# Computed maximum shift of a host atom and defect formation energy for point defects in crystals that contain tin

This report covers 9 point defects in crystals that contain tin. Their maximum shift of a host atom and defect formation energy were obtained from PET-OMat-S calculations carried out in UPET and are given in the following table.

| crystal | crystal structure | defect | max. shift of a host atom (Å) | defect formation energy (eV) |
|---|---|---|---|---|
| Si5Sn3 | P-43m | Si vacancy (next to 1 Si and 3 Sn), cell of 31 atoms | 0.36 | 1.9 |
| SiGe2Sn3N8 | Pm | Sn interstitial, cell of 29 atoms | 0.51 | 2.2 |
| Ge3Sn3N8 | P-6 | Sn vacancy, cell of 27 atoms | 0.34 | 7.7 |
| HfPdSn | half-Heusler | Pd vacancy, cell of 23 atoms | 0.13 | 2.8 |
| Si2Ge3SnN8 | Pm | N vacancy (site 5 of 8), cell of 27 atoms | 0.08 | 4.7 |
| Hf2SiSnO8 | I-4m2 | Sn vacancy, cell of 47 atoms | 0.24 | 9.2 |
| SnO2 | P4_2/mnm | O interstitial, cell of 25 atoms | 0.73 | 4.9 |
| Zr2TiSnS8 | C2/m | S vacancy (next to 1 Sn and 2 Zr), cell of 23 atoms | 0.46 | 1.2 |
| RbKSn2O3 | R-3m | Sn vacancy, cell of 27 atoms | 0.62 | 3.6 |

The values of maximum shift of a host atom and defect formation energy do not appear to be related in any systematic way here. For the 3 entries that contain oxygen, the mean defect formation energy amounts to 5.9 eV, as against 3.4 eV for the remainder. The highest defect formation energy in the table belongs to the Sn vacancy in Hf2SiSnO8 (9.2 eV), the lowest to the S vacancy in Zr2TiSnS8 (1.2 eV).